The table below lists the formation energy, elastic constant C33, mean nearest-neighbour distance and elastic constant C11 of 11 crystals that contain tin, all calculated with PET-OMat-S in UPET.

```
crystal       structure  formation energy (eV/atom)  C33 (GPa)  mean nearest-neighbour distance (Å)  C11 (GPa)
Fe2GeSn           P-6m2                       -0.03      201.9                                2.527      183.1
Si4Ge5Sn            I-4                        0.04      111.4                                2.447      118.5
Si6Ge5Sn           P3m1                        0.06      145.6                                2.435      133.5
IrSn             P6/mmm                       -0.14      260.8                                2.763      255.2
MgSnS2           P4/mmm                       -0.80      134.6                                2.796      104.0
NiAuSnBi           P3m1                       -0.13      136.5                                2.676      118.2
Ag2Au3Pd4Sn3      P-3m1                       -0.26      141.3                                2.798      147.6
Sn5Se4S            R-3m                       -0.44       63.5                                2.999       78.0
CsNaSnN2          P-4m2                        0.31       59.6                                2.447       65.2
Mg8SiGe2Sn       I4/mmm                       -0.21       92.7                                2.788       94.4
SnPbTe2          P4/mmm                       -0.35       98.6                                3.249       62.6
```

There is a general tendency for the formation energy to be lower in crystals whose mean nearest-neighbour distance is larger, with some exceptions. The tendency does not hold for SnPbTe2 and MgSnS2. Although the mean nearest-neighbour distance of SnPbTe2 is larger (3.249 Å against 2.796 Å), its formation energy is higher than that of MgSnS2 (-0.35 eV/atom against -0.80 eV/atom). The calculations cannot confirm that all of these crystals can be produced, and some of them have so far existed only on paper.